Crystals with the spinel structure that contain oxygen compared by effective hole mass and lattice parameter a

The table lists the effective hole mass and lattice parameter a of 6 crystals with the spinel structure that contain oxygen, all calculated with r2SCAN in VASP.

\begin{tabular}{lrr}
\hline
crystal & hole mass (mₑ) & a (Å) \\
\hline
MgAl2O4 & 2.67 & 8.078 \\
TiNi2O4 & 1.61 & 8.324 \\
Au2MoO4 & 2.48 & 9.409 \\
Ga2CdO4 & 1.49 & 8.640 \\
GeNi2O4 & 1.52 & 8.227 \\
Ag2WO4 & 2.44 & 9.352 \\
\hline
\end{tabular}

Across the table, the effective hole mass and the lattice parameter a vary without a clear pattern between them. The effective hole mass is largest for MgAl2O4 and smallest for Ga2CdO4: 2.67 mₑ against 1.49 mₑ.